# Films that contain oxygen: minimum direct gap, electron affinity and surface energy

We calculated the minimum direct gap, electron affinity and surface energy of 10 films that contain oxygen. The method was PBEsol, and the program was GPAW 26.7.0.

| crystal | crystal structure | film | minimum direct gap (eV) | electron affinity (eV) | surface energy (J/m²) |
|---|---|---|---|---|---|
| AlCoO3(11-20) | R-3 | 4.8 Å | 0.23 | 5.8 | 2.07 |
| Mg2CdO3(110) | I4/mmm | 8.9 Å | 2.16 | 3.2 | 0.65 |
| TaNbO5(010) | P2_1/m | 9.6 Å | 2.11 | 4.2 | 0.81 |
| Mg3ZnO4(110) | P4/mmm | 4.2 Å | 2.82 | 2.6 | 0.93 |
| ZnSiO3(100) | C2/m | 17.6 Å | 1.48 | 4.8 | 1.70 |
| YScO3(100) | C2/m | 11.6 Å | 3.70 | 2.3 | 0.86 |
| ZnCdO2(11-20) | P3m1 | 10.1 Å | 0.65 | 5.2 | 0.74 |
| HfWN2O2(010) | Pc | 5.0 Å | 2.35 | 5.0 | 0.48 |
| ZnO(110) | zinc blende | 6.5 Å | 1.34 | 4.7 | 1.04 |
| WO3(11-20) | P6/mmm | 8.6 Å | 0.77 | 6.2 | 1.28 |

Of all crystals listed, YScO3(100) has the largest minimum direct gap (3.70 eV). AlCoO3(11-20) has the smallest minimum direct gap (0.23 eV). Electron affinity and minimum direct gap tend to move in opposite directions. Where the electron affinity is larger, the minimum direct gap is usually smaller. An example against the trend is HfWN2O2(010). Its electron affinity of 5.0 eV exceeds the 4.2 eV of TaNbO5(010). Its minimum direct gap of 2.35 eV is nonetheless larger than that of TaNbO5(010), which is 2.11 eV.